### Computed Poisson's ratio and volume per atom for a set of crystals that contain sodium

Calculated values (PET-MAD-S 1.6, UPET) of the Poisson's ratio and volume per atom are tabulated for 15 crystals that contain sodium.

```
crystal     structure  Poisson's ratio  volume per atom (Å³)
Na2CdSiS4       I-42m           0.4013                 24.15
Na2CuSbI6        P4/m           0.3725                 36.57
Na3LiGa4S8        P-4           0.3550                 22.35
KNa3Au8          P3m1           0.3402                 21.03
NaY2Zn8In        Pmm2           0.3049                 18.63
Na2Hf3Cl8         R3m           0.2865                 23.25
NaZnP          P6_3mc           0.2755                 21.87
CsNa3Se6           Cm           0.2701                 28.83
NaSbTeSe          R3m           0.2693                 28.94
Na2Mg2SbP        P4mm           0.2681                 24.18
Na2MgF4        I4/mmm           0.2622                 12.40
NaIn2        P6_3/mmc           0.2470                 26.17
NaBiSeS           R3m           0.2415                 25.48
KNaGa3         I4/mmm           0.2398                 25.28
NaNbSeS         P-6m2           0.2362                 19.10
```

Na2CuSbI6 has the largest volume per atom (36.57 Å³) and Na2MgF4 the smallest volume per atom (12.40 Å³). No clear relation between the volume per atom and the Poisson's ratio is seen in this table. A mean volume per atom of 29.90 Å³ is found for the 3 crystals that contain antimony, against 22.38 Å³ for the rest. Na2CdSiS4 and Na2Mg2SbP have nearly the same volume per atom (24.15 Å³ and 24.18 Å³) but clearly different Poisson's ratios (0.4013 and 0.2681).